The table lists the formation energies of 9 crystals that contain yttrium, calculated with PBEsol in GPAW 26.7.0. The mean atomic mass column followed directly from each formula and was not calculated.

```
crystal             mean atomic mass (u)  formation energy (eV/atom)
Lu2YF9 (P-3m1)                        51                      −4.027
YScAg2S4 (Cmm2)                       60                      −1.320
LaYN2 (P4/mmm)                        64                      −1.526
YIn7N8 (Cmmm)                         63                      −0.103
Y2Sc3AlN6 (C2/m)                      35                      −1.764
Y2CuAgCl8 (P-4)                       53                      −1.661
YSe (wurtzite)                        84                      −1.283
YInN2 (C2/m)                          58                      −0.840
Y2InPdSn4 (P4/mmm)                   109                      −0.608
```

The highest formation energy in the table belonged to YIn7N8 (−0.103 eV/atom), the lowest to Lu2YF9 (−4.027 eV/atom). Where the mean atomic mass was higher, the formation energy was usually higher too.

LaYN2 and YInN2 went against this tendency. LaYN2 had the higher mean atomic mass (64 u against 58 u), yet its formation energy (−1.526 eV/atom) was lower than that of YInN2 (−0.840 eV/atom). For the 3 entries that contain indium, the mean formation energy came to −0.517 eV/atom. For the others it came to −1.930 eV/atom.